### Computed effective hole mass and band gap for crystals of space group Pmm2

We consider 8 crystals of space group Pmm2. Their effective hole mass and band gap were calculated at the PBEsol level with SIESTA and are listed in the table. The geometries were taken from a preceding relaxation with r2SCAN. The column for the mean atomic mass is derived from the formula rather than from the calculations.

| crystal | hole mass (mₑ) | band gap (eV) | mean atomic mass (u) |
|---|---|---|---|
| ZrHf2TiO8 | 1.62 | 2.69 | 52.0 |
| K2NbSbO6 | 1.31 | 0.41 | 38.9 |
| BaSrTi2O6 | 1.14 | 1.92 | 41.7 |
| ZrSiGe2O6 | 0.60 | 1.60 | 36.1 |
| NbAlPb2O6 | 0.48 | 1.56 | 63.0 |
| Mg8Te7Se | 0.43 | 2.26 | 72.9 |
| Zn8Te7Se | 0.22 | 1.13 | 93.5 |
| Cd8Te7Se | 0.13 | 0.55 | 117.0 |

Of all entries, ZrHf2TiO8 shows the largest effective hole mass and Cd8Te7Se the smallest, at 1.62 mₑ and 0.13 mₑ respectively. A larger effective hole mass is mostly accompanied by a lower mean atomic mass in this set, though not in every case. An example that departs from the trend is ZrHf2TiO8. Its effective hole mass of 1.62 mₑ lies above the 0.60 mₑ of ZrSiGe2O6, yet its mean atomic mass is higher: 52.0 u against 36.1 u. The 3 crystals that contain selenium have a mean effective hole mass of 0.26 mₑ, the others one of 1.03 mₑ.